Maximum zone-centre phonon frequency without LO shift and mean nearest-neighbour distance for crystals that contain lead

Listed here are 9 crystals that contain lead with their maximum zone-centre phonon frequency without LO shift and mean nearest-neighbour distance. I obtained every value from PBE calculations run in VASP.

\begin{tabular}{lrrr}
\hline
crystal & structure & max. phonon at Γ, no LO shift (cm⁻¹) & mean nearest-neighbour distance (Å) \\
\hline
MgTi2PbO6 & I4mm & 825.5 & 1.940 \\
Si2PbC3 & Imm2 & 825.4 & 1.948 \\
Ba2HfPbO6 & P4/mmm & 662.3 & 2.286 \\
CdPbTeSe & P3m1 & 155.7 & 2.853 \\
ZnPb & Pmma & 143.8 & 2.904 \\
Sn4PbSe5 & I4/mmm & 138.4 & 3.014 \\
HgPbTeSe & Pmm2 & 126.9 & 2.847 \\
KPb2 & cubic Laves & 96.4 & 3.595 \\
RbPbI3 & cubic perovskite & 62.9 & 3.459 \\
\hline
\end{tabular}

I see a general tendency for the mean nearest-neighbour distance to decrease as the maximum zone-centre phonon frequency without LO shift increases. ZnPb goes against this. Its maximum zone-centre phonon frequency without LO shift is higher than that of HgPbTeSe (143.8 cm⁻¹ against 126.9 cm⁻¹), yet its mean nearest-neighbour distance is larger (2.904 Å against 2.847 Å). I find the largest value of mean nearest-neighbour distance for KPb2, 3.595 Å, and the smallest for MgTi2PbO6, 1.940 Å.